**Table of minimum direct gap and ionisation energy for films that contain lithium**

The following table contains the minimum direct gap and ionisation energy of 19 films that contain lithium. None of the values are measured. They were obtained from calculations with PBE in Quantum ESPRESSO 7.5.

| crystal | crystal structure | film | minimum direct gap (eV) | ionisation energy (eV) |
|---|---|---|---|---|
| LiScS2(11-20) | R-3m | 7.4 Å | 2.011 | 5.51 |
| Na3Li3Bi2(11-20) | P-6m2 | 5.2 Å | 0.413 | 3.06 |
| Li2IrReO6(11-20) | R-3 | 5.1 Å | 0.434 | 4.95 |
| LiSbSe2(010) | P2_1/m | 14.4 Å | 0.371 | 4.91 |
| LiCuHBr(11-20) | R3m | 3.8 Å | 3.091 | 5.27 |
| Li2O(311) | antifluorite | 12.6 Å | 2.884 | 4.23 |
| Li2SO4(001) | P2_1/c | 8.0 Å | 5.732 | 6.95 |
| Li2MgGe2Sn(11-20) | R3m | 4.5 Å | 0.442 | 3.91 |
| LiInO2(001) | I4_1/amd | 7.1 Å | 1.445 | 5.30 |
| Li2Zn2AsP(11-20) | R3m | 6.2 Å | 1.075 | 4.21 |
| Li2SnN2(10-11) | P-3m1 | 10.1 Å | 1.468 | 3.89 |
| Li2Te(110) | antifluorite | 11.5 Å | 2.720 | 5.10 |
| Li2HIO(001) | Pnma | 13.2 Å | 3.751 | 5.78 |
| LiInTe2(110) | I-42d | 13.8 Å | 1.606 | 5.61 |
| LiNbS3(11-20) | R3c | 6.3 Å | 1.208 | 6.11 |
| Li2TaNbO6(11-20) | R-3 | 7.8 Å | 2.780 | 6.92 |
| LiCl(11-20) | wurtzite | 5.9 Å | 5.776 | 7.43 |
| LiAgF2(100) | Pmn2_1 | 9.4 Å | 1.674 | 6.00 |
| LiSiNO(100) | Pca2_1 | 10.5 Å | 3.659 | 5.97 |

The highest ionisation energy in the table belongs to LiCl(11-20) (7.43 eV), while Na3Li3Bi2(11-20) has the lowest (3.06 eV). As a rule, though not without exceptions, the crystals whose ionisation energy is higher are also those whose minimum direct gap is larger. Not every pair follows this rule. With 6.11 eV against 4.23 eV, LiNbS3(11-20) has a higher ionisation energy than Li2O(311), but its minimum direct gap is smaller: 1.208 eV compared with 2.884 eV. Likewise, Li2IrReO6(11-20) has a higher ionisation energy than Li2SnN2(10-11) (4.95 eV and 3.89 eV, respectively), and yet its minimum direct gap is smaller, with 0.434 eV compared with 1.468 eV. The 3 crystals that contain sulfur have a mean ionisation energy of 6.19 eV, compared with 5.16 eV for the others. Although Li2SO4(001) and Li2TaNbO6(11-20) are almost equal in ionisation energy, at 6.95 eV and 6.92 eV, their minimum direct gap differs markedly: 5.732 eV against 2.780 eV.